Band gaps for a set of crystals of three elements

The band gaps of 7 crystals of three elements were computed with Elk 10.4.9, using PBE, and are shown in the following table. One column, the mean atomic mass, comes from the formula rather than from the calculations.

| crystal | structure | mean atomic mass (u) | band gap (eV) |
|---|---|---|---|
| Nb6AuIr | Pm-3 | 118 | 0.0 |
| HfNbN2 | P-6m2 | 75 | 0.0 |
| ZrPdSn | half-Heusler | 105 | 0.5 |
| Al2InAs3 | P3m1 | 66 | 0.6 |
| GaInO3 | P6_3/mmc | 47 | 1.3 |
| Al5CuS8 | F-43m | 32 | 1.4 |
| HfSiO4 | Cmmm | 45 | 1.9 |

There is a tendency for the band gap to be smaller when the mean atomic mass is higher. One exception is ZrPdSn. Its mean atomic mass is higher than that of HfNbN2 (105 u against 75 u), and still its band gap, at 0.5 eV, is larger than that of HfNbN2, at 0.0 eV. A band gap from PBE is usually an underestimate of the measured one.